Films that contain indium: electron affinity and mean nearest-neighbour distance

The table below lists electron affinity and mean nearest-neighbour distance for 13 films that contain indium, calculated with PBEsol in Quantum ESPRESSO.

```
crystal            crystal structure                    film  electron affinity (eV)  mean nearest-neighbour distance (Å)
GaInBiSb(11-20)                  R3m                   9.1 Å                    3.95                               2.7309
GaIn2SbAs2(11-20)               P3m1                   6.5 Å                    4.59                               2.5789
GaInAs2(100)                  Pmn2_1                   8.3 Å                    3.94                               2.4885
GaIn3P4(11-20)                   R3m                   6.1 Å                    4.75                               2.4570
Ga2InAs2P(100)                 I-4m2                   6.1 Å                    4.86                               2.4463
LiInCl2(001)                       –  9 Å, Li at the surface                    3.52                               2.4127
GaInP2(100)                   Pmn2_1                   4.0 Å                    3.75                               2.3451
ScInN2(010)                     Pmmn                   6.9 Å                    2.90                               2.2336
GaInO3(0001)                     R-3                  14.1 Å                    4.46                               1.9858
InGaZnO4(11-20)                  R3m                   8.3 Å                    4.72                               1.9444
GaInN2(11-20)                    R3m                   6.7 Å                    4.56                               1.9431
InAlN2(11-20)                    R3m                   5.0 Å                    4.43                               1.8940
AlInCu2O4(010)                  C2/m                   4.6 Å                    4.27                               1.8431
```

Electron affinity and mean nearest-neighbour distance show no clear relation in this table.